For 6 crystals of space group R3m that contain selenium, the effective hole mass and band gap were calculated with PBE using VASP, and the results are gathered in the following table. The geometries were not relaxed anew here, but taken from an earlier relaxation with PBEsol. Whereas the other quantities were calculated, the mean atomic mass is obtained directly from the formula of each crystal. Measured band gaps are, as a rule, larger than those calculated with PBE.

```
crystal,mean atomic mass (u),hole mass (mₑ),band gap (eV)
MgCd4Te2Se3,97,0.22,0.4
GePb4Te4Se,149,0.19,0.5
AgBiTeSe,131,0.26,0.6
PtSn3SeS7,71,0.85,0.8
Zn2Cd3Se2S3,72,0.27,1.2
Zn5Se2S3,58,0.34,1.6
```

Broadly speaking, the effective hole mass falls as the mean atomic mass rises in this set, so that crystals with a higher mean atomic mass mostly show a smaller effective hole mass. The comparison between AgBiTeSe and MgCd4Te2Se3 does not fit this picture. The mean atomic mass of AgBiTeSe is 131 u, higher than the 97 u of MgCd4Te2Se3, but the effective hole mass of AgBiTeSe is larger, at 0.26 mₑ compared with 0.22 mₑ. PtSn3SeS7 and Zn2Cd3Se2S3 have nearly the same mean atomic mass, 71 u and 72 u, yet their values of effective hole mass differ clearly, at 0.85 mₑ and 0.27 mₑ. For the 3 crystals that contain sulfur, the effective hole mass averages 0.49 mₑ, whereas for the remaining crystals it averages 0.22 mₑ.